This table gives the volume per atom, formation energy and density of 16 crystals of space group R-3c. The values are results of calculations with SevenNet-l3i5 in SevenNet.

```
crystal    volume per atom (Å³)  formation energy (eV/atom)  density (g/cm³)
LiZn3SbO6                 12.08                     -1.4046              5.3
CuAg2Sn3                  22.41                      0.0356              7.8
YAlSe3                    23.36                     -1.1562              5.0
Zn3AgSbO6                 12.96                     -1.0649              6.1
YAlS3                     19.80                     -1.4105              3.6
Ni2CuSn3                  17.89                     -0.1602              8.3
LiTaO3                    10.99                     -2.6954              7.1
CuAu2Sn3                  22.43                     -0.1268             10.0
YAlO3                     10.41                     -3.2848              5.2
Ga2S3                     18.81                     -0.4715              4.2
TeO3                      12.15                     -0.7976              6.0
Li2F3                      9.86                     -2.2960              2.4
LaAlO3                    11.15                     -3.3150              6.4
AlInSe3                   23.92                     -0.5090              5.3
Lu2O3                     13.62                     -3.6596              9.7
NbCuO3                    11.45                     -1.7977              5.9
```

At the top of the range lies CuAg2Sn3, with a formation energy of 0.0356 eV/atom. At the bottom lies Lu2O3, with -3.6596 eV/atom. A trend is visible. Crystals with a higher formation energy mostly show a larger volume per atom. Ni2CuSn3 is an exception. Its formation energy is higher than that of YAlSe3 (-0.1602 eV/atom against -1.1562 eV/atom). Yet its volume per atom, 17.89 Å³, is smaller than that of YAlSe3, 23.36 Å³.